## Calculated densities of states near the Fermi level for crystals that contain tantalum

The table lists the densities of states near the Fermi level of 12 crystals that contain tantalum, calculated with PBEsol in FLEUR MaX-R8.1. Unlike the other columns, the mean atomic mass follows from the formula rather than from the calculations.

| crystal | structure | mean atomic mass (u) | DOS within 0.2 eV of the Fermi level (states/eV per atom) |
|---|---|---|---|
| TiTaAlRh | P4mm | 90 | 0.64 |
| Ta3W2N5 | P-6m2 | 98 | 0.36 |
| TiTaSi3Ge | C2 | 64 | 0.26 |
| TaGa3 | Cu3Au type | 98 | 0.64 |
| TaNbN2 | Pmm2 | 75 | 0.07 |
| Ti2Ta2NiIr5 | P4mm | 148 | 0.89 |
| TaWMo6 | Pm | 118 | 0.55 |
| Ta2NbVC2 | P3m1 | 88 | 0.39 |
| Ta3Nb3Ge2 | R32 | 121 | 1.22 |
| Ta3Nb2P5 | Cm | 88 | 0.16 |
| ZrTa2NbSi4 | Pmmm | 82 | 0.46 |
| TaAlRhRu | P4mm | 103 | 0.58 |

The density of states near the Fermi level ranges from 0.07 states/eV per atom for TaNbN2 up to 1.22 states/eV per atom for Ta3Nb3Ge2. The density of states near the Fermi level and the mean atomic mass mostly increase together across the table. The trend fails for TiTaAlRh against TaWMo6: TiTaAlRh leads in density of states near the Fermi level (0.64 states/eV per atom against 0.55 states/eV per atom), but its mean atomic mass is lower (90 u against 118 u). ZrTa2NbSi4 also breaks the pattern. It has the higher density of states near the Fermi level (0.46 states/eV per atom against 0.36 states/eV per atom for Ta3W2N5), yet its mean atomic mass is lower (82 u against 98 u).